Point defects in crystals that contain gallium compared by distance to the site's neighbours and change in volume per atom

I run PBEsol calculations in ABINIT 10.8.3 for 11 point defects in crystals that contain gallium, and the table shows the resulting distance to the site's neighbours and change in volume per atom.

| crystal | crystal structure | defect | mean distance to neighbours (Å) | change in volume (%) |
|---|---|---|---|---|
| Ga2InBP4 | Pmm2 | 25% Zn | 2.30 | -1.090 |
| GaAu | Pnma | 25% Si | 2.71 | -0.851 |
| GaBP2 | P3m1 | Se-doped, +0.5% biaxial strain in the (0001) plane, cell of 36 atoms | 2.37 | 0.134 |
| Ga2SbP | P-4m2 | 12.5% Ge | 2.39 | 0.380 |
| GaP | zinc blende | Se-doped, cell of 32 atoms | 2.52 | 1.125 |
| Ga3AsP2 | P3m1 | S-doped, cell of 24 atoms | 2.46 | 1.365 |
| Ga2InN3 | P6_3mc | 16.7% C | 2.03 | 1.606 |
| AlGaPN | P3m1 | Pb-doped, +2% biaxial strain in the (0001) plane, cell of 36 atoms | 2.30 | 1.623 |
| GaAlN2 | P3m1 | Sn-doped, cell of 36 atoms | 2.11 | 2.664 |
| Ga2AsN | P-4m2 | Sb-doped, cell of 32 atoms | 2.63 | 5.652 |
| GaIn3P4 | P-43m | 25% Te | 2.86 | 11.516 |

The change in volume per atom is largest for GaIn3P4 with 25% Te, at 11.516 %, and smallest for Ga2InBP4 with 25% Zn, at -1.090 %. I see no clear relation between the distance to the site's neighbours and the change in volume per atom in this table.